# Crystals of space group P3m1 that contain selenium, formation energy, density and volume per atom

Below are formation energy, density and volume per atom for 11 crystals of space group P3m1 that contain selenium. The values were computed with PBEsol+D3(BJ), using SIESTA.

| crystal | formation energy (eV/atom) | density (g/cm³) | volume per atom (Å³) |
|---|---|---|---|
| Zn2HgTe2Se | −0.181 | 6.649 | 27.70 |
| Ga4TeSeS2 | −0.545 | 4.933 | 23.12 |
| Hg2SeS | −0.244 | 7.970 | 26.68 |
| Mg2SeS | −1.350 | 2.748 | 24.11 |
| MgZnSe2 | −0.835 | 4.256 | 24.16 |
| Zn2SeS | −0.672 | 4.859 | 20.66 |
| Zn3HgTe2Se2 | −0.206 | 6.309 | 26.65 |
| In4Se3S | −0.496 | 5.583 | 27.08 |
| Cd2SeS | −0.567 | 5.392 | 25.86 |
| Mg2ZnCdSe4 | −0.827 | 4.431 | 25.40 |
| BiSbSe2 | −0.311 | 7.522 | 26.97 |

Of the crystals listed, Zn2HgTe2Se has the largest volume per atom and Zn2SeS the smallest. As a tendency, density is higher in crystals whose volume per atom is larger. Compare Zn2HgTe2Se and Hg2SeS: volume per atom 27.70 Å³ against 26.68 Å³, density 6.649 g/cm³ against 7.970 g/cm³. Here the larger volume per atom comes with a density that is lower. Density equals mean atomic mass divided by volume per atom. With mass in u and volume in Å³, multiplying by 1.6605 gives g/cm³.